**Band gap and net spin moment per atom computed for crystals that contain oxygen**

The following table gives calculated values of band gap and net spin moment per atom for 13 crystals that contain oxygen. All calculations used PBEsol+U and were run in SIESTA 5.4.2. Before the calculations, each structure was relaxed using PBE.

\begin{tabular}{lrr}
\hline
crystal & band gap (eV) & net moment per atom (μB) \\
\hline
Mg4MnO5 (R-3m) & 2.5 & 0.500 \\
HfVO4 (P-4m2) & 0.0 & 0.167 \\
NaFeAsO4 (Pnma) & 1.1 & 0.571 \\
MgFeS2O8 (C2/m) & 3.0 & 0.333 \\
ZnFeC2O6 (R-3) & 0.0 & 0.400 \\
MgNiO2 (P-3m1) & 2.2 & 0.500 \\
NaMnAsO4 (Pnma) & 1.6 & 0.714 \\
FeSO4 (Cmcm) & 2.6 & 0.667 \\
LiMg6CrO8 (P4/mmm) & 0.3 & 0.188 \\
GaFeSb2O6 (R3) & 1.8 & 0.500 \\
MgNiO2 (P3m1) & 2.6 & 0.500 \\
ZrHf2MoO8 (Amm2) & 0.6 & 0.167 \\
HfMnO3 (R3c) & 3.5 & 0.000 \\
\hline
\end{tabular}

The net spin moment per atom is largest for NaMnAsO4 and smallest for HfMnO3, at 0.714 μB and 0.000 μB respectively. The band gap and the net spin moment per atom show no clear relation in this table.